Below are 10 crystals that contain carbon. For each, the table gives bulk modulus, maximum zone-centre phonon frequency without LO shift and formation energy, calculated with PBEsol in the unnamed code.

| crystal | structure | bulk modulus (GPa) | max. phonon at Γ, no LO shift (cm⁻¹) | formation energy (eV/atom) |
|---|---|---|---|---|
| CrMo3C2N2 | P-6m2 | 372 | 733.6 | −0.374 |
| Ti3NbCN3 | P4mm | 301 | 674.5 | −1.524 |
| NbC | WC type | 287 | 512.9 | −0.206 |
| Ta2VMoC2 | P3m1 | 262 | 689.0 | −0.499 |
| SiCN2 | Pmn2_1 | 203 | 1159.5 | −0.108 |
| Zr2Mo2CN | I-4m2 | 184 | 674.6 | −0.548 |
| Hf3AlC2 | P6_3/mmc | 164 | 625.8 | −0.847 |
| Nb2PbC | P6_3/mmc | 162 | 645.2 | −0.370 |
| Si2GeSnC2 | I-4m2 | 126 | 607.4 | 0.442 |
| InCuC2O6 | R-3 | 97 | 1370.8 | −1.272 |

- Bulk modulus spans from 97 GPa for InCuC2O6 to 372 GPa for CrMo3C2N2. So CrMo3C2N2 has the highest bulk modulus and InCuC2O6 the lowest bulk modulus.
- No clear link between formation energy and bulk modulus appears here.
- CrMo3C2N2 and Nb2PbC have nearly the same formation energy, −0.374 eV/atom and −0.370 eV/atom. Their bulk modulus differs clearly: 372 GPa against 162 GPa.
- Split the table in two. The 4 crystals that contain nitrogen average 265 GPa in bulk modulus, the others 183 GPa.